Computed maximum atomic spin moment, distance to the site's neighbours and change in volume per atom of indium-doped crystals that contain oxygen

VASP was used to compute the maximum atomic spin moment, distance to the site's neighbours and change in volume per atom of 10 indium-doped crystals that contain oxygen with PBEsol. The table collects the results.

| crystal | crystal structure | defect | max. spin moment of an atom (μB) | mean distance to neighbours (Å) | change in volume (%) |
|---|---|---|---|---|---|
| Ba2TaGaO6 | Fm-3m | In-doped, cell of 40 atoms | 0.427 | 2.82 | -0.79 |
| SrSnO3 | R-3 | In-doped, cell of 30 atoms | 0.133 | 2.17 | 0.65 |
| TiMnO3 | R-3 | In-doped, cell of 40 atoms | 4.226 | 2.16 | 1.00 |
| Mg2TiGeO6 | R3 | In-doped, cell of 40 atoms | 0.101 | 2.14 | 1.80 |
| BaTiO3 | R3m | In-doped, cell of 35 atoms | 0.059 | 2.14 | 2.13 |
| NaLiGeTeO6 | R3 | In-doped, cell of 40 atoms | 0.102 | 2.14 | 3.03 |
| Mg3ZnGe2O8 | R-3m | In-doped, cell of 28 atoms | 0.166 | 2.03 | 3.68 |
| Li2SiO3 | Cmc2_1 | In-doped, cell of 36 atoms | 0.229 | 2.04 | 3.95 |
| Co3O4 | Fd-3m | In-doped, cell of 28 atoms | 2.328 | 2.12 | 4.14 |
| TiSiO4 | F-43m | In-doped, cell of 24 atoms | 0.103 | 1.98 | 4.15 |

Sort the crystals by distance to the site's neighbours, and the change in volume per atom mostly falls as you go. In-doped Co3O4 and In-doped Mg3ZnGe2O8 go against the trend. The distance to the site's neighbours is 2.12 Å for In-doped Co3O4 and 2.03 Å for In-doped Mg3ZnGe2O8. But the change in volume per atom is 4.14 % for In-doped Co3O4 and 3.68 % for In-doped Mg3ZnGe2O8, so it is larger for In-doped Co3O4. The change in volume per atom ranges from -0.79 % for In-doped Ba2TaGaO6 up to 4.15 % for In-doped TiSiO4. In-doped BaTiO3 and In-doped Co3O4 have nearly the same distance to the site's neighbours, 2.14 Å and 2.12 Å. Their change in volume per atom differs clearly, though: 2.13 % against 4.14 %.